Shear modulus, elastic constant C13, bulk modulus and mean nearest-neighbour distance of crystals that contain oxygen

This table gives shear modulus, elastic constant C13, bulk modulus and mean nearest-neighbour distance for 7 crystals that contain oxygen. The values are not measured. They were calculated with MACE-MPA-0, using MACE 0.3.16.

| crystal | structure | shear modulus (GPa) | C13 (GPa) | bulk modulus (GPa) | mean nearest-neighbour distance (Å) |
|---|---|---|---|---|---|
| Zr2SiSnO8 | I-4m2 | 62.8 | 138.86 | 191.95 | 1.863 |
| ScAlGa2O6 | R-3 | 90.9 | 69.90 | 162.19 | 1.939 |
| GaCu2BiO4 | P-3m1 | 21.5 | 80.94 | 102.46 | 1.940 |
| SrAl2SnO6 | P4/mmm | 50.6 | 112.38 | 165.41 | 2.034 |
| LiTiSnSbO6 | R3 | 37.5 | 42.79 | 88.70 | 2.039 |
| SrHf2PbO6 | P4/mmm | 90.3 | 89.64 | 168.19 | 2.240 |
| Bi2TeO2 | I4/mmm | 32.6 | 60.24 | 86.98 | 2.576 |

In general, the elastic constant C13 is higher where the bulk modulus is higher, although there are exceptions. ScAlGa2O6 and GaCu2BiO4 do not follow this tendency. ScAlGa2O6 has the higher bulk modulus (162.19 GPa against 102.46 GPa), but its elastic constant C13 is lower (69.90 GPa against 80.94 GPa). Compare ScAlGa2O6 and SrAl2SnO6. Their bulk moduli are close, 162.19 GPa against 165.41 GPa. Their elastic constants C13 are not: 69.90 GPa against 112.38 GPa. Of all crystals in the table, Zr2SiSnO8 has the highest bulk modulus and Bi2TeO2 the lowest.